**Estimated Vickers hardness and formation energy across crystals of space group P3m1**

The table below collects the estimated Vickers hardness and formation energy for 10 crystals of space group P3m1, computed with PET-MAD-S 1.6 in UPET. Mean atomic mass is different: there is no calculation behind it, just the chemical formula.

```
crystal      mean atomic mass (u)  estimated Vickers hardness (GPa)  formation energy (eV/atom)
Al3SbAsP                    51.43                               5.4                      -0.476
Ga3SbAsP                    72.80                               5.8                      -0.346
In3SbAsP                    95.35                               3.6                      -0.293
Al3In3Sb4P2                 81.20                               3.9                      -0.293
Al2GaInSb4                  90.69                               3.9                      -0.226
Ga2InAsN2                   59.53                               7.4                      -0.160
Si4SnC5                     29.11                              22.5                      -0.006
B3SbAsP                     43.35                              16.5                       0.007
Si11Sn                      35.64                               7.5                       0.075
Si7Ge2Sn7                   73.30                               4.3                       0.167
```

- If we look down the estimated Vickers hardness column, Si4SnC5 has the highest estimated Vickers hardness, 22.5 GPa, while In3SbAsP has the lowest estimated Vickers hardness, 3.6 GPa.
- There's a trend here: go to a higher mean atomic mass and the estimated Vickers hardness tends to be lower.
- Not every pair fits. With 72.80 u, Ga3SbAsP has a higher mean atomic mass than Al3SbAsP (51.43 u), and still its estimated Vickers hardness of 5.8 GPa is higher than that of Al3SbAsP, 5.4 GPa.
- The 4 crystals that contain indium have a mean estimated Vickers hardness of 4.7 GPa, and the rest a mean of 10.3 GPa.